The table lists the minimum direct gap and ionisation energy of 10 films that contain oxygen. All values were calculated with PBEsol in VASP.

| crystal | crystal structure | film | minimum direct gap (eV) | ionisation energy (eV) |
|---|---|---|---|---|
| Mg2ZnSnO4(110) | – | 8 Å, Sn at the surface | 2.53 | 4.615 |
| Hf2Ti3O10(001) | – | 7 Å, Hf at the surface | 2.07 | 4.652 |
| La2SO6(001) | C2/c | 4.0 Å | 4.18 | 5.325 |
| MgBeO2(11-20) | P3m1 | 4.5 Å | 3.33 | 5.475 |
| ZrO2(010) | Pnma | 5.1 Å | 3.60 | 5.785 |
| Al2In2S5O(100) | C2 | 4.5 Å | 1.03 | 5.816 |
| ZnO(110) | zinc blende | 8.0 Å | 1.21 | 5.993 |
| VTlO3(010) | Pbcm | 11.0 Å | 2.70 | 6.870 |
| ZnSiO3(001) | C2/m | 11.0 Å | 2.87 | 7.655 |
| SiO2(010) | Pna2_1 | 7.1 Å | 3.61 | 7.977 |

By ionisation energy, SiO2(010) comes out on top with 7.977 eV and Mg2ZnSnO4(110) at the bottom with 4.615 eV. Sorting by minimum direct gap leaves the ionisation energy scattered without a visible pattern.